## Table of longitudinal speed of sound and minimum optical phonon frequency for crystals of space group P-3m1

The table below gives longitudinal speed of sound and minimum optical phonon frequency for 15 crystals of space group P-3m1, all calculated with MACE-MPA-0 using MACE.

```
crystal,longitudinal speed of sound (km/s),min. optical phonon at Γ (cm⁻¹)
HfW2MoN4,6.5,73
LaLu2YO6,5.5,57
AlGa2InO6,6.9,97
ScGaCu2O4,6.1,51
In3Te2S,2.9,51
YGa2InO6,6.6,90
VWN2,7.2,124
VCuS2,4.7,26
Ti3Al2Mo,6.7,131
VCrMo2N4,8.9,123
Ba2SrSn3O9,6.1,-92
Co2NiCu3,5.2,61
ZrHf2C2N,6.9,91
AlGa3Au4O8,4.7,25
HfV2O6,7.0,91
```

The highest minimum optical phonon frequency in the table belongs to Ti3Al2Mo (131 cm⁻¹), the lowest to Ba2SrSn3O9 (-92 cm⁻¹). As a rule, the higher the minimum optical phonon frequency, the higher the longitudinal speed of sound, although the trend is not strict. One exception is In3Te2S: its minimum optical phonon frequency is higher than that of Ba2SrSn3O9 (51 cm⁻¹ against -92 cm⁻¹), yet its longitudinal speed of sound is lower (2.9 km/s against 6.1 km/s). I also found Ti3Al2Mo and HfV2O6 going against it. With 131 cm⁻¹ against 91 cm⁻¹, Ti3Al2Mo has a higher minimum optical phonon frequency than HfV2O6, while its longitudinal speed of sound of 6.7 km/s is lower than that of HfV2O6, which is 7.0 km/s. The 3 crystals that contain molybdenum have a mean minimum optical phonon frequency of 109 cm⁻¹. The others average 56 cm⁻¹.

I list imaginary phonon frequencies as negative numbers in the table. Any negative entry therefore means the structure is not stable as given.